Here the calculated ionisation energy, surface energy, band gap and mean nearest-neighbour distance are shown for 15 films with (11-20) faces. The values come from PBE calculations carried out in GPAW.

```
crystal,crystal structure,film,ionisation energy (eV),surface energy (J/m²),band gap (eV),mean nearest-neighbour distance (Å)
NaBiTeSe(11-20),R3m,6.5 Å,4.581,0.46,0.597,2.8711
GeTe(11-20),R3m,12.7 Å,4.765,0.23,0.666,2.8061
NaBiS2(11-20),R-3m,6.1 Å,4.548,0.61,0.549,2.7876
HgCdTe2(11-20),R3m,4.7 Å,5.242,0.12,1.578,2.7809
AlInBiSb(11-20),R3m,4.6 Å,4.739,0.31,1.023,2.7300
GaIn2Sb2As(11-20),P3m1,4.5 Å,4.934,0.31,1.162,2.6399
MgCdSe2(11-20),P3m1,8.6 Å,6.068,0.31,2.058,2.5684
AlIn2As3(11-20),P3m1,8.5 Å,5.070,0.48,1.084,2.5581
Al2BiAs(11-20),R3m,8.6 Å,4.688,0.41,0.744,2.5501
Ga2SbAs(11-20),P3m1,8.5 Å,4.949,0.37,1.107,2.5224
GaAs(11-20),wurtzite,6.1 Å,5.316,0.52,0.915,2.4767
CuAgBr2(11-20),R3m,6.3 Å,5.589,-0.01,1.698,2.4646
GaInS3(11-20),R3c,12.9 Å,6.322,0.03,1.413,2.3278
Ga2BAs3(11-20),P3m1,3.9 Å,5.431,0.32,1.661,2.2198
NaGeN(11-20),P6_3mc,7.8 Å,3.028,0.70,0.783,2.0855
```

In this table, a larger band gap mostly goes along with a higher ionisation energy. GaAs(11-20) and GaIn2Sb2As(11-20) are one counterexample. The band gap of GaIn2Sb2As(11-20) (1.162 eV) is larger than that of GaAs(11-20) (0.915 eV), but the ionisation energy of GaIn2Sb2As(11-20) (4.934 eV) is lower than that of GaAs(11-20) (5.316 eV). Of the crystals in the table, MgCdSe2(11-20) has the largest band gap, at 2.058 eV, and NaBiS2(11-20) has the smallest, at 0.549 eV.